Computed degree of spin polarisation near the Fermi level, density and maximum atomic spin moment for crystals of three elements

Using VASP 6.6.1 at the PBE level, I obtained the degree of spin polarisation near the Fermi level, density and maximum atomic spin moment of 6 crystals of three elements, as listed below.

```json
[
  {"crystal": "MnCuTe2", "structure": "P-3m1", "degree of spin polarisation (%)": 29, "density (g/cm³)": 7.02, "max. spin moment of an atom (μB)": 3.84},
  {"crystal": "Mn2AlSb", "structure": "P2_1", "degree of spin polarisation (%)": 43, "density (g/cm³)": 7.05, "max. spin moment of an atom (μB)": 2.38},
  {"crystal": "VRuN2", "structure": "P4/mmm", "degree of spin polarisation (%)": 47, "density (g/cm³)": 7.90, "max. spin moment of an atom (μB)": 0.84},
  {"crystal": "Co2NiIr", "structure": "Pmmm", "degree of spin polarisation (%)": 27, "density (g/cm³)": 12.85, "max. spin moment of an atom (μB)": 1.55},
  {"crystal": "Ni2PdPt", "structure": "R-3m", "degree of spin polarisation (%)": 73, "density (g/cm³)": 12.92, "max. spin moment of an atom (μB)": 0.80},
  {"crystal": "NiCu3Pt2", "structure": "P-3m1", "degree of spin polarisation (%)": 49, "density (g/cm³)": 13.30, "max. spin moment of an atom (μB)": 0.71}
]
```

Crystals with a higher density mostly have a smaller maximum atomic spin moment. The tendency does not hold for Co2NiIr and VRuN2: although the density of Co2NiIr (12.85 g/cm³) is higher than that of VRuN2 (7.90 g/cm³), the maximum atomic spin moment of Co2NiIr (1.55 μB) is larger than that of VRuN2 (0.84 μB). The density is highest for NiCu3Pt2, with 13.30 g/cm³, and lowest for MnCuTe2, with 7.02 g/cm³. The density is nearly the same for MnCuTe2 and Mn2AlSb (7.02 g/cm³ and 7.05 g/cm³), yet their maximum atomic spin moments differ clearly: 3.84 μB and 2.38 μB. The mean density is 13.02 g/cm³ among the 3 crystals that contain nickel and 7.32 g/cm³ among the others.